## Crystals of four elements and their calculated transverse speed of sound, Young's modulus and longitudinal speed of sound

The following table holds calculated values. It gives the transverse speed of sound, Young's modulus and longitudinal speed of sound for 10 crystals of four elements. The calculations used MACE-MPA-0+D3(BJ) in MACE 0.3.16.

| crystal | structure | transverse speed of sound (km/s) | Young's modulus (GPa) | longitudinal speed of sound (km/s) |
|---|---|---|---|---|
| InCdAgSe3 | Cm | 1.323 | 28 | 3.25 |
| TiGeN2O | Cc | 2.944 | 74 | 4.71 |
| Mg4ZnCdO6 | Cm | 3.037 | 102 | 6.47 |
| Sc2TaNbO8 | Cm | 3.275 | 141 | 6.79 |
| YAl2InO6 | Cm | 3.582 | 158 | 6.80 |
| MgHfTiO5 | Amm2 | 3.469 | 174 | 6.54 |
| BaSn2PbO6 | Pmm2 | 3.147 | 196 | 5.43 |
| KLiTa2O6 | Cmmm | 3.897 | 245 | 6.36 |
| ZnGa6SiN8 | Pm | 4.149 | 250 | 7.21 |
| SiGeSn2O8 | P2_1 | 4.386 | 301 | 7.76 |

SiGeSn2O8 has the highest Young's modulus in the table, at 301 GPa. InCdAgSe3 has the lowest, at 28 GPa. Where the transverse speed of sound is higher, the Young's modulus is usually higher too. YAl2InO6 and BaSn2PbO6 go against this tendency. The transverse speed of sound of YAl2InO6 is higher, at 3.582 km/s against 3.147 km/s. Yet its Young's modulus is lower, at 158 GPa against 196 GPa. Whether each of these crystals can be made is not shown by these calculations. Some have so far existed only on paper.